Calculated minimum direct gap, electron affinity and ionisation energy of films with (100) faces

All entries in the table below, the minimum direct gap, electron affinity and ionisation energy of 10 films with (100) faces, are results of calculations with PBE0@PBE performed in GPAW. These calculations start from structures previously relaxed with PBE.

| crystal | crystal structure | film | minimum direct gap (eV) | electron affinity (eV) | ionisation energy (eV) |
|---|---|---|---|---|---|
| AlGa4P5(100) | Imm2 | 5.8 Å | 2.07 | 4.5 | 6.269 |
| Al2Ga3As5(100) | Imm2 | 4.1 Å | 3.07 | 3.1 | 6.175 |
| GeSnO4(100) | Cmmm | 6.5 Å | 3.25 | 6.7 | 9.913 |
| MgSiN2(100) | Pna2_1 | 13.3 Å | 4.31 | 1.9 | 6.111 |
| MgZnO2(100) | Pmn2_1 | 9.9 Å | 4.58 | 3.1 | 7.639 |
| SiO2(100) | P4_12_12 | 10.2 Å | 4.92 | 3.9 | 8.868 |
| SiGeO4(100) | Cmmm | 12.3 Å | 5.07 | 4.8 | 9.856 |
| LaNbSi2O8(100) | I-4m2 | 10.4 Å | 5.08 | 3.5 | 8.497 |
| AlGaO3(100) | C2/m | 5.9 Å | 5.46 | 3.1 | 8.571 |
| YNbO4(100) | P2_1 | 15.6 Å | 5.56 | 2.9 | 8.367 |

There is a general tendency for the ionisation energy to be higher where the electron affinity is larger. The tendency breaks down for AlGa4P5(100) and AlGaO3(100): AlGa4P5(100) has the larger electron affinity of the two (4.5 eV against 3.1 eV), yet its ionisation energy (6.269 eV) is lower than that of AlGaO3(100) (8.571 eV). The electron affinity is largest for GeSnO4(100) (6.7 eV) and smallest for MgSiN2(100) (1.9 eV).